A look at volume per atom and band gap in crystals of space group I4_1/a

The table below lists the volume per atom and band gap of 10 crystals of space group I4_1/a, all calculated with PBEsol in the unnamed plane-wave code.

| crystal | volume per atom (Å³) | band gap (eV) |
|---|---|---|
| LaNbS4 | 24.024 | 1.21 |
| LuNbS4 | 21.250 | 0.52 |
| SrAu2O4 | 13.831 | 1.63 |
| BiVO4 | 12.582 | 2.09 |
| GdNbO4 | 12.517 | 3.48 |
| YNbO4 | 12.129 | 3.85 |
| LuSbO4 | 11.966 | 2.23 |
| HfTiO4 | 10.508 | 3.26 |
| ZrSiO4 | 9.774 | 4.25 |
| HfSiO4 | 9.664 | 4.87 |

Looking at band gap alone, HfSiO4 leads with 4.87 eV, and LuNbS4 trails with 0.52 eV. Where the volume per atom is larger, the band gap is mostly smaller. Not every pair fits. With a volume per atom of 12.517 Å³, GdNbO4 is ahead of LuSbO4 at 11.966 Å³, but its band gap of 3.48 eV is larger than the 2.23 eV of LuSbO4.